For 13 crystals of space group I4/mmm, the table lists volume per atom and Fermi velocity. These are calculated values, obtained with HSE06 in the unnamed code.

\begin{tabular}{lrr}
\hline
crystal & volume per atom (Å³) & mean Fermi velocity (×10⁵ m/s) \\
\hline
InAu3 & 18.39 & 13.405 \\
Ag3Pt & 16.87 & 11.924 \\
Au3Pt & 16.91 & 11.499 \\
Cu2Pt & 13.01 & 10.901 \\
Rh & 13.83 & 9.447 \\
Pt3Re & 14.76 & 6.849 \\
ScCu3 & 14.40 & 6.723 \\
AuPt2 & 15.90 & 4.970 \\
V2Sn & 15.42 & 4.815 \\
Ta2Ru & 16.40 & 4.806 \\
PdPt2 & 14.98 & 4.773 \\
AuPd3 & 15.61 & 3.655 \\
Pd3Pt & 14.91 & 3.463 \\
\hline
\end{tabular}

The Fermi velocity is highest for InAu3, at 13.405 ×10⁵ m/s, and lowest for Pd3Pt, at 3.463 ×10⁵ m/s. The volume per atom does not follow the Fermi velocity in any clear way in this set. The 3 crystals that contain palladium have a mean Fermi velocity of 3.964 ×10⁵ m/s, compared with 8.534 ×10⁵ m/s for the rest.